**Crystals that contain oxygen: elastic constant C44 and Young's modulus**

The elastic constant C44 and Young's modulus given here for 10 crystals that contain oxygen were obtained by calculation, using MACE-MPA-0 as implemented in MACE.

| crystal | structure | C44 (GPa) | Young's modulus (GPa) |
|---|---|---|---|
| CdCu2SnO4 | P-3m1 | 12 | 69.35 |
| Sc2SeO2 | I4/mmm | 4 | 80.58 |
| Ba2NbSnO6 | I4/m | 67 | 166.09 |
| SrHf2PbO6 | P4/mmm | 75 | 229.69 |
| SrRuSO2 | P4/mmm | 15 | 64.38 |
| Ca2TiSnO6 | P4/mmm | 82 | 233.95 |
| ZrS2O6 | Pa-3 | 24 | 46.98 |
| Cu2SeO | P-4m2 | 3 | 26.46 |
| GaInO3 | R3m | 79 | 175.77 |
| SrSc2PbO6 | P4/mmm | 29 | 115.82 |

Ca2TiSnO6 has the highest Young's modulus in this set, 233.95 GPa, while Cu2SeO has the lowest, 26.46 GPa. There is a tendency, with some exceptions, for the Young's modulus to be higher in crystals where the elastic constant C44 is higher. Compare ZrS2O6 with Sc2SeO2. Although ZrS2O6 has the higher elastic constant C44 (24 GPa, against 4 GPa for Sc2SeO2), its Young's modulus of 46.98 GPa is lower than the 80.58 GPa of Sc2SeO2.